**Fermi velocity and maximum atomic spin moment for a set of crystals that contain aluminium**

For 12 crystals that contain aluminium, the Fermi velocity and maximum atomic spin moment given below were obtained from LDA calculations carried out in SIESTA. The crystal structures used here had previously been relaxed with PBEsol.

\begin{tabular}{lrrr}
\hline
crystal & structure & mean Fermi velocity (×10⁵ m/s) & max. spin moment of an atom (μB) \\
\hline
AlCoPt & half-Heusler & 2.14 & 1.6 \\
AlCoRu & half-Heusler & 2.09 & 1.4 \\
AlCo2Ir & Immm & 2.17 & 1.4 \\
AlCoNi & half-Heusler & 1.62 & 1.2 \\
AlCo2Pt & Pmmm & 2.28 & 1.0 \\
AlCo2Ni & Pmmm & 1.99 & 0.9 \\
AlCoCuIr & F-43m & 2.73 & 0.7 \\
AlFe & CsCl type & 3.21 & 0.7 \\
Mn2AlW & Heusler & 2.35 & 0.5 \\
AlCo & WC type & 3.92 & 0.4 \\
TiAlCoIr & Pmmm & 2.85 & 0.4 \\
TaAl2Co & I4/mmm & 2.60 & 0.1 \\
\hline
\end{tabular}

No crystal in the table exceeds the maximum atomic spin moment of AlCoPt (1.6 μB), and none falls below that of TaAl2Co (0.1 μB). Fermi velocity and maximum atomic spin moment are negatively correlated in this set: crystals whose Fermi velocity is higher mostly have a smaller maximum atomic spin moment. One exception concerns AlCoPt and AlCoNi. The Fermi velocity is higher for AlCoPt (2.14 ×10⁵ m/s) than for AlCoNi (1.62 ×10⁵ m/s), whereas the maximum atomic spin moment is larger for AlCoPt (1.6 μB) than for AlCoNi (1.2 μB).